### Formation energy and mean nearest-neighbour distance of crystals that contain molybdenum from calculation

We report the formation energy and mean nearest-neighbour distance of 10 crystals that contain molybdenum. Each value was calculated with PBE, as implemented in VASP. Whether each of these crystals can be synthesised is not established by such calculations. Some of them exist only on paper.

```
crystal              formation energy (eV/atom)  mean nearest-neighbour distance (Å)
ZrMo2 (cubic Laves)                       -0.14                                2.844
Au5Mo (P-3m1)                              0.28                                2.788
WMo3 (Cmmm)                                0.00                                2.741
VMo3Si4Ge4 (Imm2)                         -0.27                                2.624
ZrVMo2Si4 (Pmm2)                          -0.28                                2.559
NbCo6Mo (P4/mmm)                          -0.10                                2.527
Ti2WMoSi8 (C222)                          -0.46                                2.516
NbMoN2 (Pmm2)                             -0.77                                2.208
Ca2TiMoO6 (Fm-3m)                         -2.72                                2.121
VMoB4 (P-6m2)                             -0.54                                1.905
```

Crystals with a larger mean nearest-neighbour distance tend to have a higher formation energy as well. Compared with WMo3, ZrMo2 has a larger mean nearest-neighbour distance (2.844 Å against 2.741 Å) but a lower formation energy (-0.14 eV/atom against 0.00 eV/atom), contrary to the trend. The mean nearest-neighbour distance is largest for ZrMo2 (2.844 Å) and smallest for VMoB4 (1.905 Å).